The table holds the maximum atomic spin moment and work function of 10 films with (111) faces. All values are my own calculations with PBE, run in VASP.

| crystal | crystal structure | film | max. spin moment of an atom (μB) | work function (eV) |
|---|---|---|---|---|
| Mn3Ga2Fe3(111) | – | 8 Å, Mn at the surface | 3.272 | 4.395 |
| Fe5Ni9Pt6(111) | – | 10 Å, Pt at the surface | 2.976 | 5.359 |
| Fe3Pd(111) | Cu3Au type | 4.3 Å | 2.776 | 4.654 |
| Fe2Ni3(111) | – | 10 Å, Fe at the surface | 2.590 | 5.027 |
| Ga2Fe3Ni3(111) | – | 8 Å, Ni at the surface | 2.464 | 4.710 |
| Co(111) | – | 8 Å, Co at the surface | 1.742 | 4.965 |
| Co3Cu2(111) | – | 10 Å, Cu at the surface | 1.611 | 4.969 |
| Ni3Pt(111) | Cu3Au type | 6.3 Å | 0.812 | 5.145 |
| Ni(111) | fcc | 6.1 Å | 0.698 | 5.029 |
| CeB6(111) | Pm-3m | 4.8 Å | 0.677 | 3.935 |

In this set the work function does not follow the maximum atomic spin moment in any clear way.